Computed density of states near the Fermi level, net spin moment per atom and formation energy for selected crystals of space group Amm2

For this exercise, the density of states near the Fermi level, net spin moment per atom and formation energy of 10 crystals of space group Amm2 were calculated with PBEsol, using GPAW 26.7.0, and collected in the table below. We obtained the mean atomic mass from the formula of each crystal, not from the calculations.

```
crystal      DOS within 0.2 eV of the Fermi level (states/eV per atom)  net moment per atom (μB)  mean atomic mass (u)  formation energy (eV/atom)
Y2Mn2AlSb                                                          1.3                     0.896                  72.7                     -0.2905
MnWB2                                                              0.4                     0.464                  65.1                     -0.4553
Fe3Mo3Sn2                                                          0.6                     0.871                  86.6                      0.1405
Co3Pd2RuSi3                                                        0.9                     0.244                  63.9                     -0.4890
VMnC2                                                              0.7                     0.127                  32.5                      0.1785
Ti3Mn3InP                                                          0.7                     0.112                  56.8                     -0.2753
Fe2Ni2Pd3Pt                                                        0.8                     1.130                  92.9                     -0.0779
Ti3Mn3InAs                                                         0.8                     0.570                  62.3                     -0.1419
Mn3W3B4                                                            0.6                     0.466                  76.0                     -0.4436
RuPbTeO3                                                           0.6                     0.143                  80.6                     -0.6303
```

As a rule, though not without exceptions, the crystals with the higher mean atomic mass were also those with the larger net spin moment per atom. For RuPbTeO3 compared with Ti3Mn3InAs, the tendency was reversed. The mean atomic mass was 80.6 u against 62.3 u, while the net spin moment per atom was 0.143 μB against 0.570 μB, so RuPbTeO3 had the higher mean atomic mass and still the smaller net spin moment per atom. At one end of the range stood Fe2Ni2Pd3Pt, with a net spin moment per atom of 1.130 μB, the largest net spin moment per atom in the table. At the other end stood Ti3Mn3InP, with 0.112 μB.